### Exercise: minimum direct gaps of crystals that contain cadmium

Below are 10 crystals that contain cadmium. Their minimum direct gaps were computed at the PBE level with Quantum ESPRESSO. The mean atomic mass is not a calculated result. It follows directly from the chemical formula.

```
crystal,structure,minimum direct gap (eV),mean atomic mass (u)
Cd6HgTe7,R3m,0.2,126
Mg6ZnCdO8,P4/mmm,2.9,28
MgCd3Se4,Amm2,0.9,85
Cd3PbSe4,R3m,1.0,108
RbCdGeAs2,P-1,0.8,84
Cd2As2O7,C2/m,1.8,44
CdBi2S4,I-42d,1.4,94
Zn7CdTe8,R3m,0.8,99
Mg7CdO8,P2/m,3.0,26
MgZn3CdS5,R3m,1.6,49
```

- The minimum direct gap ranges from 0.2 eV for Cd6HgTe7 to 3.0 eV for Mg7CdO8. So Mg7CdO8 has the largest value, and Cd6HgTe7 has the smallest.
- A tendency appears when we sort by the mean atomic mass. As the mean atomic mass becomes higher, the minimum direct gap mostly becomes smaller.
- An exception to the trend: Cd3PbSe4 has a higher mean atomic mass than RbCdGeAs2 (108 u against 84 u), but a larger minimum direct gap (1.0 eV against 0.8 eV).
- The mean minimum direct gap depends on the group. It is 2.6 eV for the 3 crystals that contain oxygen. It is 1.0 eV for those that do not.